### Crystals that contain niobium: transverse speed of sound, shear modulus, volume per atom and Poisson's ratio

What follows are the calculated transverse speed of sound, shear modulus, volume per atom and Poisson's ratio of 17 crystals that contain niobium. The method was PBEsol, and the program was VASP 6.6.1.

```
crystal                transverse speed of sound (km/s)  shear modulus (GPa)  volume per atom (Å³)  Poisson's ratio
Nb2Fe2SbAs (P-4m2)                                 3.31                   94                15.982            0.292
NbRe2 (CdI2 type)                                  2.80                  131                15.427            0.320
NbRuAs (half-Heusler)                              2.87                   71                17.126            0.342
Nb3Ag (Fm-3m)                                      2.01                   37                17.332            0.402
TaNbAg2O6 (R-3)                                    2.90                   69                11.939            0.343
Ba2Nb2O7 (C2/m)                                    1.89                   15                19.961            0.370
Nb6C5N (P-31m)                                     4.23                  144                10.874            0.304
TaNbGe (P3m1)                                      1.88                   38                17.749            0.395
NbW4 (I4/mmm)                                      2.85                  140                16.031            0.296
Li7NbO6 (R3)                                       4.37                   59                 9.152            0.253
Nb6CN2 (P-31m)                                     3.94                  128                13.358            0.296
Nb6SiPb (Pm-3)                                     2.84                   76                17.449            0.317
NbAl2Ir (P4/mmm)                                   2.84                   76                15.040            0.327
NbVC2 (P4/mmm)                                     5.58                  217                10.008            0.221
NbReW2 (P4mm)                                      2.86                  139                15.826            0.302
ZrNb2B6 (R-3m)                                     5.79                  225                 9.397            0.186
Rb2KNb3O9 (P3m1)                                   2.70                   39                13.207            0.348
```

Crystals with a higher shear modulus tend to have a lower Poisson's ratio. The tendency does not hold for NbRe2 and Li7NbO6. Of the two, NbRe2 has the higher shear modulus, at 131 GPa compared with 59 GPa. But its Poisson's ratio of 0.320 is higher than the 0.253 of Li7NbO6. Nb6C5N and Nb2Fe2SbAs likewise do not fit. The shear modulus of Nb6C5N (144 GPa) is higher than that of Nb2Fe2SbAs (94 GPa). The Poisson's ratio of Nb6C5N (0.304) is nevertheless higher than that of Nb2Fe2SbAs (0.292). The shear modulus spans a range from 15 GPa for Ba2Nb2O7 to 225 GPa for ZrNb2B6. Among the crystals, 3 contain carbon. Their mean shear modulus is 163 GPa, compared with 86 GPa for the others.

A calculation does not prove that a crystal can be made. Some of the crystals here exist only on paper.